For 13 crystals that contain sulfur, the table gives volume per atom and density. Everything in it was computed with PBEsol+D3(BJ)+ATM in GPAW. The values for mean atomic mass follow from the formula alone and weren't calculated.

```
crystal     structure  mean atomic mass (u)  volume per atom (Å³)  density (g/cm³)
Li2S     antifluorite                 15.31                  14.4              1.8
PtS2        CdI2 type                 86.40                  16.3              8.8
ZrS         rock salt                 61.64                  16.7              6.1
MgS3             Pmm2                 30.12                  17.5              2.9
PtS          P4_2/mmc                113.57                  17.9             10.5
MgCdS2         P4/mmm                 50.21                  18.2              4.6
ZnS       zinc blende                 48.72                  18.8              4.3
Zn2SeS          P-4m2                 60.45                  20.2              5.0
Na2S     antifluorite                 26.01                  21.9              2.0
MgS       zinc blende                 28.18                  22.0              2.1
MgS          wurtzite                 28.18                  22.0              2.1
SnSeS            P3m1                 76.58                  22.6              5.6
Cd2SeS           P3m1                 83.96                  25.6              5.5
```

The largest volume per atom here belongs to Cd2SeS, at 25.6 Å³. The smallest volume per atom belongs to Li2S, at 14.4 Å³. In this set, knowing the volume per atom doesn't tell you much about the density. Density is the mean atomic mass divided by the volume per atom. With the mass in u and the volume in Å³, multiply by 1.6605 to get g/cm³. Compare PtS (volume per atom 17.9 Å³, density 10.5 g/cm³) with MgCdS2 (volume per atom 18.2 Å³, density 4.6 g/cm³): close in the first, clearly apart in the second.